Calculated Poisson's ratio and maximum zone-centre phonon frequency without LO shift of crystals of three elements

Below, 13 crystals of three elements are compared by their Poisson's ratio and maximum zone-centre phonon frequency without LO shift. Every entry is a calculated result, obtained with PBEsol in the unnamed plane-wave code.

\begin{tabular}{lrrr}
\hline
crystal & structure & Poisson's ratio & max. phonon at Γ, no LO shift (cm⁻¹) \\
\hline
TiNbAl6 & P4/mmm & 0.17 & 356.83 \\
Sc4AlN5 & C2/m & 0.20 & 651.86 \\
W2MoSi6 & C222 & 0.22 & 421.81 \\
Sc4InN5 & C2/m & 0.22 & 595.26 \\
TaAl2Cu & P4/mmm & 0.25 & 373.93 \\
YZrHf2 & Pmm2 & 0.25 & 175.05 \\
Y3NbO7 & Pnma & 0.26 & 886.22 \\
CdPb5S6 & C2/m & 0.30 & 243.31 \\
MgScCu2 & Heusler & 0.30 & 278.47 \\
CdSn4Se5 & I4/m & 0.30 & 136.57 \\
ThAlRh & P-62m & 0.34 & 320.57 \\
TiWO5 & Pmn2\_1 & 0.34 & 977.63 \\
HfMnN2 & P3m1 & 0.34 & 713.08 \\
\hline
\end{tabular}

- The maximum zone-centre phonon frequency without LO shift ranges from 136.57 cm⁻¹ for CdSn4Se5 to 977.63 cm⁻¹ for TiWO5.
- The maximum zone-centre phonon frequency without LO shift does not follow the Poisson's ratio in any evident way.
- A mean maximum zone-centre phonon frequency without LO shift of 653.40 cm⁻¹ is found for the 3 crystals that contain nitrogen. The rest of the table gives a mean of 417.04 cm⁻¹.